This table holds calculated degree of spin polarisation near the Fermi level, maximum atomic spin moment and density of states near the Fermi level for 14 crystals that contain manganese. I ran the calculations in GPAW 26.7.0 at the PBEsol level. All calculations start from structures that I relaxed earlier with PBE. The mean atomic mass in the table is not a calculated result. It follows from the formula.

| crystal | structure | degree of spin polarisation (%) | mean atomic mass (u) | max. spin moment of an atom (μB) | DOS within 0.2 eV of the Fermi level (states/eV per atom) |
|---|---|---|---|---|---|
| MnSnBi | Fmmm | 19.00 | 128 | 3.079 | 0.632 |
| MnFePdPt | Pmmm | 55.38 | 103 | 3.537 | 1.060 |
| MnPdSb | half-Heusler | 50.05 | 94 | 3.824 | 0.308 |
| Mn3Fe5Pt2 | R-3m | 3.12 | 83 | 2.736 | 1.542 |
| NaLiMn2Te4 | Pm | 50.61 | 81 | 4.020 | 0.470 |
| Mn2CoSn | F-43m | 55.11 | 72 | 2.969 | 1.392 |
| Mn6GeSn | P4/mmm | 1.81 | 65 | 2.118 | 1.133 |
| Mn2CdFe4Ge | R-3m | 2.62 | 65 | 1.946 | 1.439 |
| Nb3Mn3Al2 | R3m | 14.40 | 62 | 1.759 | 1.066 |
| Mn3GaP | Pm-3m | 28.64 | 53 | 3.125 | 0.971 |
| Mn2Co2N | Cmmm | 29.94 | 48 | 2.424 | 0.735 |
| Mn3Al3Co2 | P-6m2 | 14.93 | 45 | 2.967 | 0.730 |
| MnInO3 | P6_3/mmc | 22.00 | 44 | 3.509 | 0.182 |
| MnAl3O6 | R3 | 100.00 | 23 | 3.583 | 0.438 |

Where the maximum atomic spin moment is larger, the degree of spin polarisation near the Fermi level tends to be higher too. The tendency does not hold for MnSnBi and Mn2Co2N. The maximum atomic spin moment of MnSnBi is larger (3.079 μB against 2.424 μB), but its degree of spin polarisation near the Fermi level (19.00 %) is lower than that of Mn2Co2N (29.94 %).